## Crystals of space group P3m1 that contain arsenic: computed lattice parameter a, effective hole mass and effective electron mass

The table lists lattice parameter a, effective hole mass and effective electron mass for 14 crystals of space group P3m1 that contain arsenic, calculated at the PBEsol level with Quantum ESPRESSO 7.5.

```
crystal     a (Å)  hole mass (mₑ)  electron mass (mₑ)
Ga6As5P      3.98             0.1               0.039
Ga3AsP2      3.90             0.2               0.087
ScAlIn2As4   4.22             0.2               0.074
Al6As5P      3.99             0.3               0.315
Al5GaAs3P3   3.94             0.3               0.356
Al4SbAs3     4.09             0.3               0.143
Al4AsP3      3.90             0.4               0.333
AlBAsN       3.25             0.3               0.257
Al3AsP2      3.92             0.3               0.319
CaMg2BiAs    4.53             0.2               0.080
Al2GaAs3     4.01             0.2               0.076
Al3Sb2As     4.23             0.2               0.097
SrMg2AsP     4.34             0.3               0.366
Al5InAs6     4.06             0.2               0.318
```

A larger effective electron mass generally goes with a larger effective hole mass across these crystals. The tendency does not hold for Al5InAs6 and Al4SbAs3. With a larger effective electron mass (0.318 mₑ against 0.143 mₑ), Al5InAs6 still has a smaller effective hole mass (0.2 mₑ against 0.3 mₑ). The effective electron mass ranges from 0.039 mₑ for Ga6As5P to 0.366 mₑ for SrMg2AsP.

Calculations of this kind do not show whether all of these crystals can be made. Some of them exist only on paper.